**Crystals of three elements: electronic permittivity, static permittivity, Debye temperature and mean nearest-neighbour distance**

Below, 10 crystals of three elements with their electronic permittivity, static permittivity, Debye temperature and mean nearest-neighbour distance, each value calculated at the PBE level in VASP.

| crystal | structure | electronic relative permittivity | static relative permittivity | elastic Debye temperature (K) | mean nearest-neighbour distance (Å) |
|---|---|---|---|---|---|
| CsK3Br4 | Im-3m | 2.84 | 14.72 | 148.55 | 3.60 |
| Al3GaS6 | R3 | 8.03 | 18.73 | 481.98 | 2.39 |
| K8SeS3 | Pm-3m | 3.15 | 6.42 | 223.49 | 3.25 |
| Si2N2O | Imm2 | 3.34 | 6.26 | 815.59 | 1.68 |
| Zr2GeO6 | C2 | 2.84 | 5.65 | 220.25 | 1.85 |
| Al5As3P2 | R3m | 8.94 | 11.09 | 433.26 | 2.42 |
| KNa3Te2 | P-4m2 | 4.13 | 9.35 | 161.19 | 3.26 |
| MgZn3Se4 | Pmm2 | 6.57 | 9.83 | 261.03 | 2.50 |
| Al4AsP3 | P-43m | 8.46 | 10.68 | 490.28 | 2.40 |
| Si3Ge3N8 | R3 | 5.19 | 10.53 | 774.26 | 1.77 |

There is an inverse tendency between mean nearest-neighbour distance and Debye temperature. Where the mean nearest-neighbour distance is larger, the Debye temperature is mostly lower. Compare Al5As3P2 with Zr2GeO6: mean nearest-neighbour distance 2.42 Å against 1.85 Å, so Al5As3P2 has the larger mean nearest-neighbour distance. Its Debye temperature, 433.26 K, is still higher than the 220.25 K of Zr2GeO6. The 3 crystals that contain potassium have a mean Debye temperature of 177.74 K, the rest a mean of 496.66 K.